Results for point defects in crystals that contain lutetium: defect formation energy and gap between filled and empty levels

We start with 16 point defects in crystals that contain lutetium. Their defect formation energy and gap between filled and empty levels were calculated with PBEsol in VASP, and the table shows the results.

| crystal | crystal structure | defect | defect formation energy (eV) | gap between filled and empty levels (eV) |
|---|---|---|---|---|
| Lu2NbVO8 | I-4 | Li interstitial, cell of 25 atoms | -0.4 | 0.00 |
| LuV4AgO12 | P-1 | V interstitial, cell of 37 atoms | -0.3 | 0.02 |
| La2LuYO6 | P3m1 | Lu-on-La antisite (site 1 of 2), cell of 30 atoms | -0.2 | 3.70 |
| LaLuY2O6 | P3m1 | La-on-Y antisite (4-fold site), cell of 30 atoms | 0.5 | 3.82 |
| LuNiSb | half-Heusler | Ni vacancy, cell of 23 atoms | 0.9 | 0.00 |
| LuYTa2O8 | C2 | H interstitial, cell of 25 atoms | 1.9 | 0.03 |
| LuScSi2O7 | C2 | H interstitial, cell of 34 atoms | 2.7 | 0.00 |
| LuInAsCl | – | In-on-Lu antisite, sheet, cell of 36 atoms | 3.2 | 0.26 |
| Lu2CdS4 | spinel | S vacancy, cell of 27 atoms | 3.5 | 1.07 |
| LuScNi2Sb2 | R3m | Lu vacancy, cell of 23 atoms | 3.9 | 0.00 |
| LuScTa2O8 | C2 | O vacancy (site 1 of 4), cell of 23 atoms | 5.9 | 1.09 |
| La2LuScO6 | Pm | O vacancy (site 4 of 6), cell of 29 atoms | 6.3 | 0.43 |
| LuYF6 | Fm-3m | F vacancy, cell of 31 atoms | 6.7 | 0.61 |
| LuPO4 | I4_1/amd | P-on-Lu antisite, cell of 36 atoms | 8.9 | 4.54 |
| LuAl3O6 | R3 | Al vacancy (site 2 of 3), cell of 39 atoms | 11.4 | 0.19 |
| La2LuY3O9 | P3m1 | Y vacancy (site 3 of 3), cell of 44 atoms | 12.7 | 0.00 |

If you compare the defect formation energy with the gap between filled and empty levels crystal by crystal, no clear trend appears. Each defect here is neutral, and its energy is counted for atoms exchanged with the pure elements.